# Crystals that contain oxygen compared by band gaps

Below are calculated values of band gaps for 6 crystals that contain oxygen. The calculations used r2SCAN in GPAW. The geometries used here come from an earlier relaxation with PBE. Unlike the other columns, the mean atomic mass follows directly from the formula.

| crystal | mean atomic mass (u) | band gap (eV) |
|---|---|---|
| Cs6CdNiO2 (P-6m2) | 100.1 | 0.0 |
| Ge2As2O (Cmc2_1) | 62.2 | 0.9 |
| ZnAlInO4 (R3m) | 38.7 | 2.2 |
| K3AgSe2O8 (P-3m1) | 36.5 | 2.6 |
| Al2Ge2O7 (C2/c) | 28.3 | 4.1 |
| LuScO3 (R32) | 53.6 | 4.8 |

Crystals with a larger band gap mostly have a lower mean atomic mass. The tendency has exceptions. LuScO3 has a larger band gap than K3AgSe2O8, at 4.8 eV against 2.6 eV. Yet its mean atomic mass is higher, at 53.6 u against 36.5 u.